## Calculated minimum direct gaps for crystals of space group P3m1

Below are 7 crystals of space group P3m1. Their minimum direct gaps come from HSE06@PBE calculations carried out in GPAW 26.7.0. A relaxation with r2SCAN+D3(BJ) preceded these calculations and fixed the structures. The mean atomic mass was obtained from the chemical formula rather than from the calculations.

```
crystal    mean atomic mass (u)  minimum direct gap (eV)
In4TeSe2S                  97.1                    0.838
Ga4Te3Se                   92.6                    0.882
Ga4TeSe2S                  74.6                    1.041
Al2TeSe                    65.1                    2.007
Mo2SeS3                    61.2                    1.763
Ga3InS4                    56.5                    2.180
Al4TeSe2S                  53.2                    2.029
```

The mean atomic mass and the minimum direct gap tend to move in opposite directions: a higher mean atomic mass usually means a smaller minimum direct gap. The tendency does not hold for Al2TeSe and Mo2SeS3. Although Al2TeSe has the higher mean atomic mass, 65.1 u compared with 61.2 u, its minimum direct gap of 2.007 eV is larger than the 1.763 eV of Mo2SeS3. The largest minimum direct gap belongs to Ga3InS4, at 2.180 eV. The smallest belongs to In4TeSe2S, at 0.838 eV. These results say nothing about whether each crystal can be made. Several exist only as calculated structures.